Using SIESTA with PBEsol+D3(BJ), we computed the volume per atom, lattice parameter c and band gap of 12 crystals of space group R-3c. The results are listed in the table.

| crystal | volume per atom (Å³) | c (Å) | band gap (eV) |
|---|---|---|---|
| Al2O3 | 8.503 | 12.935 | 6.1 |
| MgCO3 | 9.193 | 14.705 | 4.9 |
| GaF3 | 11.126 | 13.217 | 4.7 |
| LaAlO3 | 10.603 | 12.981 | 3.8 |
| ZnCO3 | 9.260 | 14.768 | 3.8 |
| MgSiO3 | 10.194 | 14.178 | 3.6 |
| CdCO3 | 11.304 | 15.967 | 2.9 |
| LiNO3 | 9.222 | 14.677 | 2.9 |
| Ga2O3 | 9.728 | 13.375 | 2.6 |
| MgGeO3 | 10.644 | 13.953 | 2.3 |
| In2O3 | 12.820 | 14.444 | 1.0 |
| In2S3 | 21.855 | 17.462 | 0.5 |

I found that a larger volume per atom usually went together with a smaller band gap. GaF3 and LiNO3 went against this. With 11.126 Å³, GaF3 had a larger volume per atom than LiNO3, which had 9.222 Å³. Even so, the band gap of GaF3, 4.7 eV, was larger than that of LiNO3, 2.9 eV. The volume per atom ranged from 8.503 Å³ for Al2O3 to 21.855 Å³ for In2S3. The volume per atom increased steadily along the series Al2O3 8.503 Å³, Ga2O3 9.728 Å³, In2O3 12.820 Å³, in which one element moved down its group.